## Electron affinity, ionisation energy and minimum direct gap across films that contain boron

Computed with PBE0@PBE (GPAW 26.7.0): electron affinity, ionisation energy and minimum direct gap for 10 films that contain boron. The structures were relaxed with PBEsol beforehand.

<table>
<tr><th>crystal</th><th>crystal structure</th><th>film</th><th>electron affinity (eV)</th><th>ionisation energy (eV)</th><th>minimum direct gap (eV)</th></tr>
<tr><td>BAs(110)</td><td>zinc blende</td><td>16.9 Å</td><td>4.1</td><td>5.758</td><td>2.936</td></tr>
<tr><td>Al2GaBSb2As2(010)</td><td>Cm</td><td>10.0 Å</td><td>3.8</td><td>5.731</td><td>2.072</td></tr>
<tr><td>InBSbP(11-20)</td><td>P3m1</td><td>3.9 Å</td><td>3.7</td><td>5.815</td><td>2.170</td></tr>
<tr><td>AlBAs2(11-20)</td><td>R3m</td><td>3.7 Å</td><td>3.4</td><td>6.253</td><td>2.920</td></tr>
<tr><td>BN(110)</td><td>zinc blende</td><td>10.2 Å</td><td>3.3</td><td>7.929</td><td>5.335</td></tr>
<tr><td>Al3In2B5N10(11-20)</td><td>–</td><td>7 Å, In at the surface</td><td>2.8</td><td>5.265</td><td>2.664</td></tr>
<tr><td>AlGaB2N4(010)</td><td>Cm</td><td>7.1 Å</td><td>2.4</td><td>6.540</td><td>4.116</td></tr>
<tr><td>CsBSe3(001)</td><td>P2_1/c</td><td>11.8 Å</td><td>2.3</td><td>5.646</td><td>3.314</td></tr>
<tr><td>AlBN2(11-20)</td><td>–</td><td>7 Å, Al at the surface</td><td>1.8</td><td>6.192</td><td>4.404</td></tr>
<tr><td>Sr2MgB2O6(100)</td><td>C2/m</td><td>7.9 Å</td><td>0.6</td><td>6.156</td><td>5.533</td></tr>
</table>

The electron affinity ranges from 0.6 eV for Sr2MgB2O6(100) to 4.1 eV for BAs(110). The minimum direct gap and the electron affinity tend to move in opposite directions: larger minimum direct gap, smaller electron affinity. Compare BN(110) and CsBSe3(001): the minimum direct gap of BN(110) is larger (5.335 eV against 3.314 eV), while its electron affinity is larger (3.3 eV against 2.3 eV). Mean electron affinity: 3.8 eV for the 3 crystals that contain arsenic, 2.4 eV for the others.